Listed: effective electron mass, band gap and effective hole mass of 6 crystals that contain oxygen. All values were calculated with RPBE in VASP. The calculations used structures previously relaxed with r2SCAN.

```
crystal,structure,electron mass (mₑ),band gap (eV),hole mass (mₑ)
Y2TaNbO8,C2,3.3,3.731,1.85
YNbO4,Cmmm,0.9,2.356,2.36
LaNbO4,Cmmm,0.8,2.085,1.35
CsCa4AsO3,P-6m2,0.4,1.662,2.10
RbCa4AsO3,P-6m2,0.4,1.541,2.22
NaCa4AsO3,P-6m2,0.4,1.032,2.52
```

The band gap of Y2TaNbO8, 3.731 eV, is the largest band gap in the table. At the other end stands NaCa4AsO3 with 1.032 eV. The effective electron mass and the band gap tend to increase together. The 3 crystals that contain niobium have a mean band gap of 2.724 eV, the others one of 1.412 eV. With RPBE, calculated band gaps usually come out smaller than measured values.